Calculated minimum direct gap and ionisation energy for 11 films that contain tellurium. Method: PBE. Code: VASP.

| crystal | crystal structure | film | minimum direct gap (eV) | ionisation energy (eV) |
|---|---|---|---|---|
| MgCdTe2(11-20) | P3m1 | 7.0 Å | 2.11 | 5.6 |
| ZnCdTe2(11-20) | R3m | 4.5 Å | 2.10 | 5.4 |
| MgTe(10-10) | P6_3mc | 8.0 Å | 2.07 | 5.6 |
| ZnHgTeS(11-20) | P3m1 | 4.3 Å | 2.00 | 5.8 |
| Cd5Te2Se3(100) | Imm2 | 4.5 Å | 1.91 | 5.6 |
| Cd3Te2Se(11-20) | P3m1 | 4.6 Å | 1.90 | 5.5 |
| ZnCdTeSe(11-20) | R3m | 19.7 Å | 1.02 | 5.4 |
| CdSnTe2(11-20) | R-3m | 8.9 Å | 0.94 | 4.6 |
| Al2TeC(11-20) | R3m | 7.3 Å | 0.91 | 4.7 |
| HgTe(10-10) | P3_221 | 15.1 Å | 0.84 | 5.2 |
| Sb4Te5Se(010) | Cm | 6.3 Å | 0.52 | 4.7 |

For ionisation energy, ZnHgTeS(11-20) is at the top with 5.8 eV and CdSnTe2(11-20) at the bottom with 4.6 eV. Sorting by ionisation energy roughly sorts by minimum direct gap too. A higher ionisation energy mostly goes with a larger minimum direct gap. Compare Cd5Te2Se3(100) and ZnCdTe2(11-20). Cd5Te2Se3(100) has the higher ionisation energy, 5.6 eV against 5.4 eV. But its minimum direct gap is smaller, 1.91 eV against 2.10 eV.